The calculations cover 10 titanium-doped crystals. They were run with PET-OMat-S in UPET 0.3.1. The table collects the resulting substitution energy, change in volume per atom and distance to the site's neighbours.

```
crystal   crystal structure                                                                defect  substitution energy (eV)  change in volume (%)  mean distance to neighbours (Å)
YSc4InN6                 Cm                                            Ti-doped, cell of 24 atoms                     0.815                -1.401                            2.201
InRu              CsCl type                                            Ti-doped, cell of 32 atoms                    -1.977                -0.906                            2.742
HfIr3            Cu3Au type                                            Ti-doped, cell of 32 atoms                     0.432                -0.809                            2.758
ScTe              NiAs type                                            Ti-doped, cell of 36 atoms                     1.254                -0.561                            2.914
TaNi3                  Pmmn                                            Ti-doped, cell of 32 atoms                    -0.281                -0.517                            2.585
YRu3B2               P6/mmm                                            Ti-doped, cell of 36 atoms                     0.621                -0.498                            3.175
Nb3S4                P6_3/m                                            Ti-doped, cell of 28 atoms                    -0.677                -0.423                            2.625
Ta7Nb                 Im-3m                                            Ti-doped, cell of 32 atoms                     0.161                -0.200                            2.873
ScAlMgO4                R3m  Ti-doped, +0.5% biaxial strain in the (0001) plane, cell of 28 atoms                     0.711                 1.312                            1.958
KFeSe2                 C2/c                                            Ti-doped, cell of 32 atoms                    -2.609                 2.814                            2.413
```

Of all crystals in the table, Ti-doped YRu3B2 has the largest distance to the site's neighbours, at 3.175 Å. The smallest distance to the site's neighbours belongs to Ti-doped ScAlMgO4, at 1.958 Å. There is no clear tendency linking the change in volume per atom to the distance to the site's neighbours here. The defects are neutral. Their energies are for atoms exchanged with the pure elements.